Electron affinity, ionisation energy and band gap across films with (100) faces

The table below lists 6 films with (100) faces with their electron affinity, ionisation energy and band gap, all calculated with revPBE in Quantum ESPRESSO. All geometries come from an earlier relaxation with PBE.

| crystal | crystal structure | film | electron affinity (eV) | ionisation energy (eV) | band gap (eV) |
|---|---|---|---|---|---|
| SiGe2(100) | I-4m2 | 8.0 Å, H-capped | 3.223 | 4.51 | 1.29 |
| AlGaO3(100) | – | 12 Å, Al at the surface | 3.593 | 6.69 | 3.10 |
| KLaPdO3(100) | C2/m | 19.6 Å | 2.409 | 2.73 | 0.33 |
| ScAlGa2O6(100) | – | 12 Å, Sc at the surface | 2.937 | 6.38 | 3.44 |
| AlGa2InO6(100) | – | 12 Å, In at the surface | 4.076 | 6.47 | 2.39 |
| Si2Sn(100) | C2/m | 18.5 Å, H-capped | 3.849 | 4.34 | 0.49 |

There is a tendency for the band gap to be larger where the ionisation energy is higher. Compare AlGaO3(100) with ScAlGa2O6(100): at 6.69 eV against 6.38 eV, the ionisation energy of AlGaO3(100) is higher, while its band gap of 3.10 eV is smaller than the 3.44 eV of ScAlGa2O6(100). Split the table into the 3 crystals that contain gallium and the others: the mean band gap is 2.98 eV for the first group and 0.70 eV for the second. KLaPdO3(100) sits at the low end with a band gap of 0.33 eV, and ScAlGa2O6(100) at the high end with 3.44 eV.